**The density of states near the Fermi level and substitution energy of point defects in crystals that contain nitrogen**

None of the values in this table are measured. The density of states near the Fermi level and substitution energy of these 12 point defects in crystals that contain nitrogen come from PBEsol calculations carried out in VASP 6.6.1.

```
crystal    crystal structure                                                                defect  DOS within 0.4 eV of the Fermi level (states/eV per atom)  substitution energy (eV)
TaN                  WC type  Nb-doped, −2.4% biaxial strain in the (0001) plane, cell of 36 atoms                                                      0.052                       0.0
InBSbN                   R3m                                             S-doped, cell of 28 atoms                                                      0.145                       0.3
ZrHfCN                   R3m                                            Na-doped, cell of 28 atoms                                                      0.189                       4.5
ZrHfN2                  Pmma                                             O-doped, cell of 32 atoms                                                      0.254                      -1.5
Zr4HfC2N3                R3m                                             F-doped, cell of 30 atoms                                                      0.273                      -2.8
HfMoCN                   P-6                                            Ru-doped, cell of 36 atoms                                                      0.293                       1.9
ZrN                rock salt                                             O-doped, cell of 32 atoms                                                      0.314                      -1.4
Ti3MoCN3                Amm2                                            Bi-doped, cell of 32 atoms                                                      0.345                       5.8
Hf3TiN4                Pm-3m                                            Nb-doped, cell of 32 atoms                                                      0.358                       1.3
WN                   WC type                                            As-doped, cell of 36 atoms                                                      0.486                       2.0
WMo3N4                  Fmm2                                             C-doped, cell of 24 atoms                                                      0.500                       0.1
WMoN2                   P3m1                                            Ti-doped, cell of 36 atoms                                                      0.654                      -2.0
```

In this table there is no clear relation between substitution energy and density of states near the Fermi level. The highest density of states near the Fermi level in the table belongs to Ti-doped WMoN2, at 0.654 states/eV per atom, and the lowest to Nb-doped TaN, at 0.052 states/eV per atom. If we split the table, the 3 crystals that contain tungsten average 0.547 states/eV per atom in density of states near the Fermi level, and the rest average 0.247 states/eV per atom.